### A computational survey of minimum optical phonon frequency, transverse speed of sound and Poisson's ratio in crystals of three elements

Here I report calculated minimum optical phonon frequency, transverse speed of sound and Poisson's ratio for 14 crystals of three elements. All values come from MACE-MPA-0 calculations carried out in MACE 0.3.16.

```
crystal    structure  min. optical phonon at Γ (cm⁻¹)  transverse speed of sound (km/s)  Poisson's ratio
In2Ag3Sn      P4/mmm                             21.5                              0.75           0.4566
LiGa2Cd         P2/m                             39.3                              0.98           0.4280
LiAuGe      P6_3/mmc                             36.2                              1.61           0.3562
Be4InAu3          R3                             60.9                              1.61           0.3985
Na3Cu5O4          Cm                             50.3                              1.69           0.4018
TaNbMo          P3m1                            141.8                              2.16           0.3896
LaFe2As2      I4/mmm                             92.3                              2.38           0.3421
Fe3Co2Pt       P-3m1                            118.7                              2.48           0.3613
MnCrS2          Imm2                             87.2                              2.48           0.2443
Fe2Ni3Pt3      P-4m2                             90.0                              2.55           0.3195
HfNb3O8         Pmmm                             33.7                              3.32           0.3517
MgCo5O6           Cm                             90.5                              3.36           0.3467
CoNi2Ru         Cmmm                            100.5                              3.41           0.2927
FeNi3S8          R-3                            129.0                              3.73           0.2568
```

The Poisson's ratio ranges from 0.2443 for MnCrS2 to 0.4566 for In2Ag3Sn. I observe a tendency for the transverse speed of sound to decrease as the Poisson's ratio increases, with some exceptions.

Compare MgCo5O6 and MnCrS2. The Poisson's ratio of MgCo5O6 is higher (0.3467 against 0.2443), but its transverse speed of sound is higher (3.36 km/s against 2.48 km/s), contrary to the tendency. The tendency fails as well for TaNbMo against LiAuGe: the Poisson's ratio is higher for TaNbMo (0.3896 vs. 0.3562), but the transverse speed of sound of TaNbMo is higher (2.16 km/s vs. 1.61 km/s). I find a similar Poisson's ratio for LiAuGe and HfNb3O8, 0.3562 against 0.3517, while the transverse speed of sound separates them clearly, 1.61 km/s against 3.32 km/s.